Calculated density and Debye temperature for crystals of two elements

This table lists the density and Debye temperature of 10 crystals of two elements. All values were calculated with PBE in CP2K.

```
crystal    structure  density (g/cm³)  elastic Debye temperature (K)
Pd3Ge     Cu3Au type           10.578                          297.7
TaTe4         P4/mcc            7.384                          167.9
CaPd2    cubic Laves            7.160                          282.4
CdO      zinc blende            6.201                          222.2
NbO2          rutile            5.711                          604.5
ZnO         wurtzite            5.419                          393.6
ZnTe     zinc blende            5.377                          219.6
InAs     zinc blende            5.282                          233.0
ZnSe        wurtzite            5.035                          264.8
AlSb     zinc blende            4.068                          287.4
```

The density spans a range from 4.068 g/cm³ for AlSb to 10.578 g/cm³ for Pd3Ge. Knowing the Debye temperature of a crystal in this table does not tell you much about its density. A similar Debye temperature does not mean a similar density. CaPd2 and AlSb show this: 282.4 K and 287.4 K for the Debye temperature, but 7.160 g/cm³ and 4.068 g/cm³ for the density.